Calculated layer spacing and energy above the bulk for sheets that contain tellurium

For 9 sheets that contain tellurium, we calculated the layer spacing and energy above the bulk with rVV10, running the unnamed code. Here is what came out.

| crystal | form | layer spacing (Å) | energy above the bulk (J/m²) |
|---|---|---|---|
| SiSbTe3 | 2 layers | 7.16 | 0.4 |
| Bi4Sb2Te8S | 2 layers | 10.33 | 0.4 |
| GeSnBi4Te8 | 2 layers | 14.08 | 0.4 |
| Sb6Te4Se4S | 2 layers | 9.93 | 0.4 |
| BiSbTeSe2 | 2 layers | 9.83 | 0.4 |
| ScSbTe2Se | 2 layers | 10.04 | 0.5 |
| WTe2 | 2 layers | 7.14 | 0.5 |
| NbWTe4 | 3 layers | 7.01 | 0.5 |
| GeSb2Te4 | 2 layers | 14.13 | 0.5 |

Across these crystals, the layer spacing does not follow the energy above the bulk in any obvious direction. Of the crystals in the table, GeSb2Te4 has the largest layer spacing, at 14.13 Å, and NbWTe4 the smallest, at 7.01 Å.